The table below lists the maximum zone-centre phonon frequency without LO shift and formation energy of 9 crystals of three elements, calculated with r2SCAN in the unnamed code.

| crystal | max. phonon at Γ, no LO shift (cm⁻¹) | formation energy (eV/atom) |
|---|---|---|
| InRuSn4 (I4/mcm) | 163.30 | 0.0217 |
| TiMoGe (P3m1) | 287.78 | −0.0017 |
| PdGeAs (half-Heusler) | 161.16 | −0.1184 |
| LaAl2Ge2 (P-3m1) | 293.05 | −0.5533 |
| Ta4SiC3 (P6_3/mmc) | 667.37 | −0.6582 |
| Na3PSe4 (I-43m) | 411.28 | −0.9081 |
| Al2InN3 (P3m1) | 801.12 | −0.9908 |
| Hf3Si3N8 (P-6) | 979.77 | −1.3217 |
| TiSn3O8 (Immm) | 772.11 | −2.2079 |

In most cases, the crystal with the higher maximum zone-centre phonon frequency without LO shift has the lower formation energy. Against the tendency, the formation energy of InRuSn4 is higher than that of PdGeAs (0.0217 eV/atom against −0.1184 eV/atom), even though InRuSn4 has the higher maximum zone-centre phonon frequency without LO shift (163.30 cm⁻¹ against 161.16 cm⁻¹). The mean maximum zone-centre phonon frequency without LO shift is 247.33 cm⁻¹ among the 3 crystals that contain germanium and 632.49 cm⁻¹ among all others. Of all entries, Hf3Si3N8 has the highest maximum zone-centre phonon frequency without LO shift (979.77 cm⁻¹), while PdGeAs has the lowest (161.16 cm⁻¹).